## Point defects in crystals that contain nitrogen: maximum gap near the Fermi level and defect formation energy

All values in this table were calculated with LDA, using Quantum ESPRESSO 7.5. It covers the maximum gap near the Fermi level and defect formation energy of 13 point defects in crystals that contain nitrogen.

```
crystal,crystal structure,defect,max. gap near the Fermi level (eV),defect formation energy (eV)
GaAl3N4,P-43m,"H interstitial, cell of 33 atoms",3.121,2.9
GaIn2N3,P3m1,"N vacancy (site 2 of 6), cell of 35 atoms",0.715,1.9
AlGa2In3N6,P31m,"N vacancy (next to 1 Ga and 3 In), cell of 35 atoms",1.460,2.0
YSc2AlN4,R3m,"Al vacancy, cell of 31 atoms",0.372,8.2
Ga7InN8,P3m1,"N vacancy (site 3 of 8), cell of 47 atoms",0.989,4.2
Al2InN3,Cm,"N vacancy (site 3 of 6), cell of 35 atoms",2.196,4.9
ScAlN2,P-6m2,"Al vacancy, cell of 47 atoms",2.186,6.8
Sc2InN3,P-3m1,"Sc vacancy, +3% biaxial strain in the (0001) plane, cell of 23 atoms",1.433,9.6
GaInN2,P3m1,"N vacancy (next to 1 Ga and 3 In), cell of 35 atoms",1.243,1.9
Ge3N4,P6_3/m,"Cu interstitial, cell of 29 atoms",1.694,3.3
Y2ScAlN4,R-3m,"Al-on-Sc antisite, cell of 32 atoms",0.250,2.6
Si2GeN4,R3m,"N vacancy (site 1 of 4), cell of 27 atoms",1.095,3.7
ZnSiN2,P3m1,"N vacancy (next to 3 Si and 1 Zn), cell of 35 atoms",0.512,5.2
```

No clear relation between the defect formation energy and the maximum gap near the Fermi level was found in this table. The upper end of the maximum gap near the Fermi level range was 3.121 eV, for the H interstitial in GaAl3N4. The lower end was 0.250 eV, for the Al-on-Sc antisite in Y2ScAlN4.

All defects were neutral, and their energies referred to atoms exchanged with the pure elements.